The lattice parameter b and density of states near the Fermi level of 9 crystals of space group P2/m that contain selenium were calculated with rev-vdW-DF2, using VASP, and are collected in the table.

| crystal | b (Å) | DOS within 0.2 eV of the Fermi level (states/eV per atom) |
|---|---|---|
| NbFeSe2O2 | 3.159 | 0.571 |
| ZrVSe4 | 3.574 | 0.540 |
| WGeSe4 | 3.511 | 0.395 |
| WSnSe4 | 3.587 | 0.385 |
| WPbSe4 | 3.536 | 0.356 |
| TiPtSe4 | 3.661 | 0.336 |
| TaReSe4 | 3.336 | 0.332 |
| HfPtTe2Se2 | 3.838 | 0.311 |
| HfSnSe4 | 3.768 | 0.280 |

In most cases, the lattice parameter b is smaller where the density of states near the Fermi level is higher. The tendency does not hold for ZrVSe4 relative to TaReSe4: with 0.540 states/eV per atom against 0.332 states/eV per atom, ZrVSe4 has the higher density of states near the Fermi level, but its lattice parameter b of 3.574 Å is larger than that of TaReSe4, 3.336 Å.